Comparison of density and mean nearest-neighbour distance across crystals of the Cu3Au type

For 7 crystals of the Cu3Au type, the density and mean nearest-neighbour distance were calculated with CHGNet 0.3.0, using the chgnet package, and the results are collected in the following table. Unlike the other columns, the mean atomic mass is obtained from the formula alone and was not calculated.

```
crystal,density (g/cm³),mean atomic mass (u),mean nearest-neighbour distance (Å)
Sr3Ca,2.439,75.73,4.178
Tb3Al,7.631,125.94,3.384
YIn3,7.150,108.34,3.289
TmMg3,4.041,60.46,3.275
MnPt3,17.445,160.04,2.783
AlPt3,16.815,153.06,2.775
Ni3Cu,9.045,59.91,2.496
```

The mean nearest-neighbour distance ranges from 2.496 Å for Ni3Cu to 4.178 Å for Sr3Ca. As a rule, though not without exceptions, the density is lower for those crystals whose mean nearest-neighbour distance is larger. If Tb3Al is compared with TmMg3, the tendency is seen to be reversed. The mean nearest-neighbour distance of Tb3Al (3.384 Å) is larger than that of TmMg3 (3.275 Å), whereas its density (7.631 g/cm³) is higher than that of TmMg3 (4.041 g/cm³). The same is observed for MnPt3 relative to Ni3Cu: with 2.783 Å against 2.496 Å, the mean nearest-neighbour distance of MnPt3 is larger, and yet its density is higher, at 17.445 g/cm³ compared with 9.045 g/cm³.